Summary of density of states near the Fermi level, mean nearest-neighbour distance and density in crystals of space group I4/mmm

For 12 crystals of space group I4/mmm, density of states near the Fermi level, mean nearest-neighbour distance and density were calculated with LDA in ABINIT 10.8.3 and are tabulated below.

```
crystal   DOS within 0.2 eV of the Fermi level (states/eV per atom)  mean nearest-neighbour distance (Å)  density (g/cm³)
CaMo2As2                                                        0.7                                2.675            6.689
BaIr2P2                                                         0.5                                2.535           10.165
CaFe2As2                                                        0.5                                2.420            6.576
CaNi2As2                                                        0.5                                2.463            6.608
CaPd2As2                                                        0.4                                2.609            7.436
Al4Cu                                                           0.3                                2.648            3.934
BaRu2As2                                                        0.3                                2.597            8.010
SrRu2As2                                                        0.3                                2.574            7.907
HfTa2C3                                                         0.3                                2.210           14.455
AlAu2                                                           0.2                                2.700           14.823
ZrH2                                                            0.2                                2.053            5.882
MoSi2                                                           0.1                                2.570            6.453
```

AlAu2 shows the highest density here (14.823 g/cm³), while Al4Cu shows the lowest (3.934 g/cm³). In this set, the density does not follow the mean nearest-neighbour distance in any clear way. Although CaMo2As2 and AlAu2 nearly match in mean nearest-neighbour distance (2.675 Å against 2.700 Å), their densities are clearly apart, 6.689 g/cm³ against 14.823 g/cm³.